## Calculated mean nearest-neighbour distance, formation energy and density of crystals of space group Cm

The table below lists the mean nearest-neighbour distance, formation energy and density of 8 crystals of space group Cm, as calculated with PBEsol in SIESTA.

| crystal | mean nearest-neighbour distance (Å) | formation energy (eV/atom) | density (g/cm³) |
|---|---|---|---|
| CoCu4Ag | 2.522 | 0.223 | 9.59 |
| Ni3Sn2BiSb | 2.601 | −0.093 | 9.51 |
| NiCuRh2 | 2.546 | 0.098 | 11.04 |
| Ga2B3P3N2 | 1.789 | −0.320 | 3.98 |
| Ge7Pb3C2 | 2.315 | 0.591 | 6.99 |
| Co2NiCu | 2.426 | 0.113 | 9.37 |
| AlGaIn2As4 | 2.509 | −0.267 | 5.05 |
| TaNb5C5 | 2.142 | −0.724 | 8.88 |

Of the crystals listed, Ni3Sn2BiSb has the largest mean nearest-neighbour distance (2.601 Å), while Ga2B3P3N2 has the smallest mean nearest-neighbour distance (1.789 Å). As a rule, though not without exceptions, the density is higher for those crystals whose mean nearest-neighbour distance is larger. Exceptions do occur. For AlGaIn2As4, a mean nearest-neighbour distance of 2.509 Å is found together with a density of 5.05 g/cm³, and for TaNb5C5, a mean nearest-neighbour distance of 2.142 Å together with a density of 8.88 g/cm³. Thus AlGaIn2As4 has the larger mean nearest-neighbour distance, but its density is lower. The crystals CoCu4Ag and AlGaIn2As4 have nearly the same mean nearest-neighbour distance (2.522 Å and 2.509 Å), yet their values of density differ clearly: 9.59 g/cm³ against 5.05 g/cm³.